The density, mean nearest-neighbour distance and formation energy of crystals that contain yttrium

For 15 crystals that contain yttrium, the table gives the density, mean nearest-neighbour distance and formation energy as calculated with PET-OMat-S. The calculations were run in UPET.

| crystal | density (g/cm³) | mean nearest-neighbour distance (Å) | formation energy (eV/atom) |
|---|---|---|---|
| YAl3Ga2N6 (Cm) | 4.5 | 1.94 | -1.0539 |
| Y2Fe17C3 (R-3m) | 7.2 | 2.06 | -0.1009 |
| YSc8AlGa2N12 (C2/m) | 4.8 | 2.19 | -1.5111 |
| YScGaN3 (Imm2) | 5.6 | 2.21 | -1.1623 |
| LaYRe4Si2C2 (Amm2) | 10.8 | 2.23 | -0.4595 |
| Y2Sc5GaN8 (P4/mmm) | 5.0 | 2.24 | -1.6016 |
| Y2Sc5InN8 (C222) | 5.2 | 2.27 | -1.5946 |
| Y2Sc2In3N7 (Imm2) | 6.4 | 2.32 | -0.9246 |
| Y3Sc2In3N8 (Cm) | 6.3 | 2.33 | -1.0389 |
| YScN2 (Imma) | 5.1 | 2.34 | -1.8130 |
| YTi2N (P6_3/mmc) | 4.9 | 2.37 | -0.7824 |
| Y2MgNiAg (Cmmm) | 5.4 | 2.81 | -0.3711 |
| CaY2Te2Se2 (P2/m) | 4.7 | 2.93 | -1.7091 |
| YMgBiSb (P4/nmm) | 6.8 | 3.11 | -0.5434 |
| Y3ScHg4 (Im-3m) | 9.3 | 3.19 | -0.4887 |

Of the crystals in the table, LaYRe4Si2C2 has the highest density, at 10.8 g/cm³, and YAl3Ga2N6 has the lowest, at 4.5 g/cm³. The formation energy mostly follows the density, so that a higher density tends to come with a higher formation energy. YAl3Ga2N6 and YScN2 are one counterexample. The density of YScN2 (5.1 g/cm³) is higher than that of YAl3Ga2N6 (4.5 g/cm³), but the formation energy of YScN2 (-1.8130 eV/atom) is lower than that of YAl3Ga2N6 (-1.0539 eV/atom). Among the crystals, 9 contain nitrogen. Their mean density is 5.3 g/cm³, compared with 7.4 g/cm³ for the remaining ones.